# Maximum atomic spin moment and maximum gap near the Fermi level of point defects in crystals that contain oxygen

The table below lists the maximum atomic spin moment and maximum gap near the Fermi level of 6 point defects in crystals that contain oxygen, all calculated with PBEsol+D3 in GPAW 26.7.0. The crystal structures used here had been relaxed beforehand with another method, PBEsol.

| crystal | crystal structure | defect | max. spin moment of an atom (μB) | max. gap near the Fermi level (eV) |
|---|---|---|---|---|
| SiGeO4 | C222_1 | Si vacancy, cell of 23 atoms | 0.60 | 2.27 |
| Si3GeO8 | P-4 | B-doped, cell of 24 atoms | 0.27 | 4.47 |
| BaSb2O6 | P-31m | Sb vacancy, cell of 26 atoms | 0.42 | 2.28 |
| SiO2 | P4_32_12 | Sb-doped, cell of 24 atoms | 0.19 | 3.22 |
| ZnGa2O4 | spinel | Zn vacancy, cell of 27 atoms | 0.27 | 2.40 |
| CsIO3 | R3m | 25% Si, −1.6% biaxial strain in the (0001) plane | 0.10 | 3.27 |

The maximum gap near the Fermi level is largest for B-doped Si3GeO8, at 4.47 eV, and smallest for the Si vacancy in SiGeO4, at 2.27 eV. Broadly speaking, the crystals with a larger maximum atomic spin moment are those with a smaller maximum gap near the Fermi level, though the link is a tendency rather than a rule. B-doped Si3GeO8 and Sb-doped SiO2 go against this tendency. B-doped Si3GeO8 has the larger maximum atomic spin moment (0.27 μB against 0.19 μB), yet its maximum gap near the Fermi level is larger: 4.47 eV against 3.22 eV.